Defect formation energy and maximum gap near the Fermi level of point defects in crystals that contain sulfur

Listed below are 8 point defects in crystals that contain sulfur together with their defect formation energy and maximum gap near the Fermi level. All values were obtained from PBE calculations performed in GPAW.

```
crystal,crystal structure,defect,defect formation energy (eV),max. gap near the Fermi level (eV)
ZnAlInS4,R3m,"Al-on-Zn antisite, cell of 28 atoms",-0.12,1.4
Ga2SeS,–,"Se-on-S antisite, sheet, cell of 48 atoms",0.10,1.8
Ge2Sn2Se3S,R3m,"S-on-Sn antisite (next to 3 Se), cell of 32 atoms",1.85,0.3
KInS2,R-3m,"K vacancy, cell of 27 atoms",3.04,1.9
Zn4Te2SeS,Amm2,"Se vacancy, cell of 31 atoms",3.06,1.1
TaCu3S4,P-43m,"Cu-on-Ta antisite, cell of 32 atoms",4.83,1.5
ZrHfPtS6,–,"Hf-on-Pt antisite, sheet, cell of 36 atoms",-4.15,1.1
Cd8Te6SeS,Pmm2,"Te vacancy (site 3 of 3), cell of 31 atoms",2.33,1.0
```

The maximum gap near the Fermi level ranges from 0.3 eV for the S-on-Sn antisite in Ge2Sn2Se3S to 1.9 eV for the K vacancy in KInS2. Within the present data, the defect formation energy gives little indication of the maximum gap near the Fermi level. The K vacancy in KInS2 and the Se vacancy in Zn4Te2SeS differ little in the defect formation energy, at 3.04 eV and 3.06 eV, but their maximum gap near the Fermi level, 1.9 eV and 1.1 eV, is distinctly different. Each defect is neutral. The reference for its energy is the exchange of atoms with the pure elements.